Maximum gap near the Fermi level and maximum shift of a host atom of point defects in crystals that contain selenium

The table below lists maximum gap near the Fermi level and maximum shift of a host atom for 11 point defects in crystals that contain selenium, all calculated with rVV10 in the unnamed plane-wave code.

| crystal | crystal structure | defect | max. gap near the Fermi level (eV) | max. shift of a host atom (Å) |
|---|---|---|---|---|
| GeSnSeS | Pm | S vacancy (next to 2 Ge and 1 Sn), cell of 31 atoms | 0.4 | 0.655 |
| Ge3SnTeSe3 | Pm | Se vacancy (next to 3 Ge), cell of 31 atoms | 0.5 | 0.642 |
| Ge2Sn2Se3S | Pm | Se vacancy (site 4 of 6), cell of 31 atoms | 0.5 | 0.409 |
| Ge2SnPbSe4 | Pm | Ge vacancy (site 1 of 2), cell of 31 atoms | 0.5 | 0.391 |
| Ge3SnSe3S | Pm | S-on-Ge antisite (site 2 of 3), cell of 32 atoms | 0.5 | 0.381 |
| AlGa7Se5S3 | P3m1 | S vacancy (site 2 of 3), cell of 47 atoms | 0.3 | 0.249 |
| Ge3SnSe2S2 | Pm | Ge-on-Se antisite (site 1 of 3), cell of 32 atoms | 0.5 | 0.231 |
| GeSb2Te2Se2 | – | Sb-on-Ge antisite, sheet, cell of 28 atoms | 0.6 | 0.208 |
| GaInSeS | P-6m2 | In-on-Ga antisite, cell of 32 atoms | 0.3 | 0.168 |
| W4Te7Se | P3m1 | Se-on-Te antisite (site 6 of 7), cell of 36 atoms | 0.5 | 0.083 |
| WMo3Te4Se4 | P3m1 | W-on-Mo antisite (site 3 of 3), cell of 36 atoms | 0.4 | 0.004 |

For the W-on-Mo antisite in WMo3Te4Se4 the maximum shift of a host atom is 0.004 Å, the smallest in the set, whereas the S vacancy in GeSnSeS reaches 0.655 Å, the largest. For these crystals, knowing the maximum shift of a host atom tells you little about the maximum gap near the Fermi level. Splitting the table, the 6 crystals that contain tin average 0.452 Å in maximum shift of a host atom, and the others 0.142 Å.